## The refractive index, density and static permittivity of crystals that contain germanium from calculation

For 9 crystals that contain germanium, the refractive index, density and static permittivity were computed at the PBEsol level with VASP 6.6.1. The values are given in the table.

| crystal | long-wavelength refractive index | density (g/cm³) | static relative permittivity |
|---|---|---|---|
| Hf2GeSnO8 (Cmmm) | 2.147 | 8.07 | 18.74 |
| GeSnC2 (Cm) | 2.976 | 6.50 | 12.41 |
| Hf2SiGeO8 (Cmm2) | 2.131 | 7.77 | 28.44 |
| Si2GeSnO8 (P2) | 2.018 | 5.70 | 14.36 |
| ZrHf2GeO8 (I-42m) | 2.238 | 8.39 | 24.48 |
| MgGeO2 (P2_1/m) | 2.163 | 3.99 | 10.48 |
| SiGeO4 (I4_1md) | 1.968 | 5.28 | 12.70 |
| YTaSiGeO8 (I-4) | 2.182 | 6.74 | 19.51 |
| ZnGeN2 (P2_1/c) | 2.419 | 5.77 | 10.15 |

Of the crystals listed, ZrHf2GeO8 had the highest density (8.39 g/cm³) and MgGeO2 the lowest (3.99 g/cm³). The density tended to rise with the static permittivity. The tendency did not hold for Si2GeSnO8 compared with GeSnC2: with a higher static permittivity (14.36 against 12.41), Si2GeSnO8 had a lower density, 5.70 g/cm³ against 6.50 g/cm³. SiGeO4 and ZnGeN2 formed a further exception: the static permittivity of SiGeO4 was higher (12.70 against 10.15), whereas its density was lower (5.28 g/cm³ against 5.77 g/cm³). The 3 crystals that contain hafnium had a mean density of 8.08 g/cm³, compared with 5.66 g/cm³ for the others.